**Table of Debye temperature, Poisson's ratio and shear modulus for crystals of space group C2/m**

The following table summarises the Debye temperature, Poisson's ratio and shear modulus of 13 crystals of space group C2/m, each calculated with PET-MAD-S 1.6 as implemented in UPET 0.3.1.

| crystal | elastic Debye temperature (K) | Poisson's ratio | shear modulus (GPa) |
|---|---|---|---|
| K5Br2Cl3 | 219 | 0.24 | 10.5 |
| Ag3SbTe4 | 144 | 0.37 | 12.1 |
| NaCu3S2 | 251 | 0.34 | 17.0 |
| WSn2O5 | 218 | 0.28 | 17.5 |
| Pb4Te2SeS | 176 | 0.29 | 22.1 |
| Mg3Te2Se | 307 | 0.23 | 33.8 |
| SiGePb2O8 | 475 | 0.32 | 80.9 |
| Hf2Ti6CN3 | 523 | 0.26 | 102.0 |
| YSc4AlIn2N8 | 673 | 0.24 | 121.0 |
| ZrTa4C5 | 502 | 0.25 | 148.4 |
| Ta3V2C5 | 551 | 0.24 | 149.4 |
| Ti2VCN2 | 835 | 0.26 | 155.9 |
| Hf3CN2 | 493 | 0.21 | 156.3 |

The shear modulus ranges from 10.5 GPa for K5Br2Cl3 to 156.3 GPa for Hf3CN2. In most cases, a higher shear modulus goes together with a higher Debye temperature. Hf3CN2 is an exception to this trend: its shear modulus is higher than that of YSc4AlIn2N8 (156.3 GPa against 121.0 GPa), yet its Debye temperature is lower (493 K against 673 K).